Table of shear modulus, minimum optical phonon frequency and bulk modulus for crystals that contain mercury

The table lists the shear modulus, minimum optical phonon frequency and bulk modulus of 15 crystals that contain mercury, calculated with PET-OMAD-S in UPET.

```
crystal        structure  shear modulus (GPa)  min. optical phonon at Γ (cm⁻¹)  bulk modulus (GPa)
HgF2            fluorite                  7.0                              182              104.77
Hg4Te3Se             R3m                 11.3                               13               42.63
Hg5Te2Se3            R3m                 12.1                               14               45.34
Mg2ZnHgTe4            Cm                 12.8                               21               37.97
Cd3HgTe2Se2           Pm                 13.0                               14               44.87
CdHg4S5              R3m                 13.8                               18               59.36
CdHgS2               R3m                 15.7                               30               59.35
Zn2CdHgTe4          P3m1                 16.3                               21               43.84
Zn2CdHg3Se3S3       P31m                 18.2                               32               58.30
GaHgSbTe             R3m                 18.4                               24               43.19
HgPbTeS           P4/mmm                 19.3                              −67               50.50
CuAgHgSiSe4          I-4                 19.7                               29               61.22
Zn4HgTe2Se3          R3m                 21.2                               20               52.52
Zn2HgS3             P3m1                 25.9                               34               68.25
MgHgS2            P4/mmm                 33.6                               66               76.75
```

The minimum optical phonon frequency ranges from −67 cm⁻¹ for HgPbTeS to 182 cm⁻¹ for HgF2. Crystals with a higher bulk modulus tend to have a higher minimum optical phonon frequency, although not without exception. Although the bulk modulus of HgPbTeS (50.50 GPa) is higher than that of Mg2ZnHgTe4 (37.97 GPa), the minimum optical phonon frequency of HgPbTeS (−67 cm⁻¹) is lower than that of Mg2ZnHgTe4 (21 cm⁻¹). In this table, a negative frequency represents an imaginary frequency, which shows that the structure is not stable in this configuration.